The table lists 11 crystals that contain copper with their net spin moments per atom, calculated with r2SCAN in VASP. Relaxation of the structures had been done with PBE+U in advance. The mean atomic mass is not a calculated result. It follows from the formula.

```
crystal,structure,mean atomic mass (u),net moment per atom (μB)
Mn3CuO2F6,P2_1/c,31,1.15
V2CuO5,Cmcm,31,0.12
Mn3GaCu3O8,C2/m,37,0.19
K8Co2Cu3O10,Cm,34,0.30
Fe2CuF6,P4_2/mnm,32,0.00
MnNiCuO4,Cmcm,34,0.57
CoCu5O4,Aea2,44,0.40
NiCuGe2O6,C2/c,36,0.00
La4VCuO8,Cmmm,57,0.15
NbCrCuO4,C222_1,39,0.00
CoCu2F4,P4_122,37,0.00
```

Mean net spin moment per atom: 0.64 μB for the 3 crystals that contain manganese, 0.12 μB for all others. In this set, the net spin moment per atom and the mean atomic mass appear unrelated.